UPET 0.3.1 calculations at the PET-OMat-S level gave the maximum zone-centre phonon frequency without LO shift, formation energy and mean nearest-neighbour distance of the 14 crystals of space group Imm2 listed here.

<table>
<tr><th>crystal</th><th>max. phonon at Γ, no LO shift (cm⁻¹)</th><th>formation energy (eV/atom)</th><th>mean nearest-neighbour distance (Å)</th></tr>
<tr><td>Ge9Pb</td><td>266</td><td>0.0747</td><td>2.52</td></tr>
<tr><td>In2GeTe2S2</td><td>266</td><td>-0.2026</td><td>2.60</td></tr>
<tr><td>VNiAg</td><td>249</td><td>0.1680</td><td>2.57</td></tr>
<tr><td>Ga3BiSbP</td><td>290</td><td>-0.0962</td><td>2.58</td></tr>
<tr><td>GaFe2N3</td><td>609</td><td>-0.0719</td><td>1.86</td></tr>
<tr><td>ZrNb2CN2</td><td>625</td><td>-1.0849</td><td>2.22</td></tr>
<tr><td>CaZrSi2Pb2</td><td>352</td><td>-0.0529</td><td>2.84</td></tr>
<tr><td>LiYAlSi2</td><td>382</td><td>-0.3468</td><td>2.64</td></tr>
<tr><td>TaNbSb2</td><td>235</td><td>-0.0296</td><td>2.81</td></tr>
<tr><td>Hf2CoNi2Si4</td><td>413</td><td>-0.3191</td><td>2.40</td></tr>
<tr><td>Hf2VCN2</td><td>647</td><td>-1.3020</td><td>2.18</td></tr>
<tr><td>Al6CoNiRu</td><td>336</td><td>-0.3489</td><td>2.46</td></tr>
<tr><td>HfMoP2</td><td>372</td><td>-0.8956</td><td>2.51</td></tr>
<tr><td>SrAl2In2</td><td>286</td><td>-0.2311</td><td>2.91</td></tr>
</table>

Maximum zone-centre phonon frequency without LO shift and formation energy mostly move in opposite directions here. One exception: GaFe2N3 has a higher maximum zone-centre phonon frequency without LO shift than Al6CoNiRu (609 cm⁻¹ against 336 cm⁻¹), while its formation energy is higher (-0.0719 eV/atom against -0.3489 eV/atom). CaZrSi2Pb2 and In2GeTe2S2 also deviate. The maximum zone-centre phonon frequency without LO shift of CaZrSi2Pb2 is higher (352 cm⁻¹ against 266 cm⁻¹), but its formation energy, -0.0529 eV/atom, is higher than the -0.2026 eV/atom of In2GeTe2S2. The formation energy averages -0.8389 eV/atom over the 3 crystals that contain hafnium and -0.2020 eV/atom over all others.